Listed here are 12 crystals of space group Imm2 with their minimum direct gaps. These are calculated values, obtained with HSE06@PBE in GPAW, not measurements. All structures were first relaxed with PBE. Only then were the listed properties calculated, with a different method. The mean atomic mass listed here follows from the formula alone and is not an output of the calculations.

| crystal | mean atomic mass (u) | minimum direct gap (eV) |
|---|---|---|
| B5P3N2 | 17.5 | 1.57 |
| B3SbP2 | 36.0 | 1.45 |
| SiGeSn2O8 | 38.8 | 3.15 |
| Na4P3Br3 | 42.5 | 2.43 |
| NaLaZr2O6 | 44.0 | 5.76 |
| YAlInN3 | 45.5 | 2.25 |
| Al3Ga2As2P3 | 46.3 | 2.28 |
| YGaInN3 | 52.6 | 1.49 |
| Ga2InP3 | 57.9 | 1.80 |
| Si2Sn | 58.3 | 1.24 |
| CsInBrF2 | 73.1 | 4.20 |
| Cd2HgS3 | 86.9 | 1.34 |

Of the crystals listed, NaLaZr2O6 has the largest minimum direct gap, at 5.76 eV, and Si2Sn has the smallest minimum direct gap, at 1.24 eV. Knowing the mean atomic mass of a crystal here tells one little about its minimum direct gap.